## Calculated mean nearest-neighbour distance and ionisation energy of films with (10-10) faces that contain arsenic

For 12 films with (10-10) faces that contain arsenic, we calculated the mean nearest-neighbour distance and ionisation energy using PBEsol as implemented in GPAW, and the results are collected here.

```
crystal,crystal structure,film,mean nearest-neighbour distance (Å),ionisation energy (eV)
KSnAs(10-10),–,"7 Å, As at the surface",2.84,3.22
AlAs(10-10),wurtzite,6.9 Å,2.41,5.43
K2HgAs(10-10),P6_3/mmc,9.0 Å,3.09,2.40
Ga6SbAs5(10-10),P31m,12.1 Å,2.46,4.96
InAs(10-10),wurtzite,11.2 Å,2.60,4.88
Ga3Sb2As(10-10),–,"11 Å, As at the surface",2.54,4.82
K2Sn2AsP(10-10),–,"7 Å, P at the surface",2.80,3.11
AlGa3In2As6(10-10),P31m,18.4 Å,2.48,4.88
GaAs(10-10),wurtzite,6.9 Å,2.42,5.01
K2Sn2SbAs(10-10),–,"7 Å, Sb at the surface",2.91,3.36
CaAs(10-10),P-62m,4.5 Å,2.69,2.80
In3Sb2As(10-10),–,"12 Å, As at the surface",2.71,4.82
```

The mean nearest-neighbour distance and the ionisation energy broadly move in opposite directions: where the mean nearest-neighbour distance is larger, the ionisation energy is mostly lower. An exception appears for K2Sn2SbAs(10-10) and CaAs(10-10), where K2Sn2SbAs(10-10) has the larger mean nearest-neighbour distance (2.91 Å against 2.69 Å) but a higher ionisation energy (3.36 eV against 2.80 eV). The 4 crystals that contain potassium have a mean ionisation energy of 3.02 eV, compared with 4.70 eV for the rest. CaAs(10-10) and In3Sb2As(10-10) are close in mean nearest-neighbour distance (2.69 Å, 2.71 Å) yet far apart in ionisation energy (2.80 eV, 4.82 eV). AlAs(10-10) shows the highest ionisation energy in the table, at 5.43 eV, while K2HgAs(10-10) shows the lowest, at 2.40 eV.